Calculations with PW91 in FLEUR gave the minimum direct gaps of 6 crystals of space group P3m1 that contain phosphorus, which are listed in the table. The structures used here had first been relaxed with PBEsol. The mean atomic mass in the table was not a result of the calculations but followed from the formula.

| crystal | minimum direct gap (eV) | mean atomic mass (u) |
|---|---|---|
| Ga3As2P | 0.786 | 65.00 |
| Al2InSbP2 | 0.532 | 58.75 |
| Ga2InP3 | 0.962 | 57.86 |
| Al2InAsP2 | 1.655 | 50.94 |
| Al3As2P | 2.162 | 43.63 |
| Al2AsP | 1.946 | 39.96 |

A higher mean atomic mass tended to go with a smaller minimum direct gap in this table. An example that did not follow was Ga3As2P against Al2InSbP2. The mean atomic mass was 65.00 u for Ga3As2P and 58.75 u for Al2InSbP2, yet the minimum direct gap of Ga3As2P (0.786 eV) was larger than that of Al2InSbP2 (0.532 eV). The 3 crystals that contain indium had a mean minimum direct gap of 1.050 eV, the others one of 1.631 eV.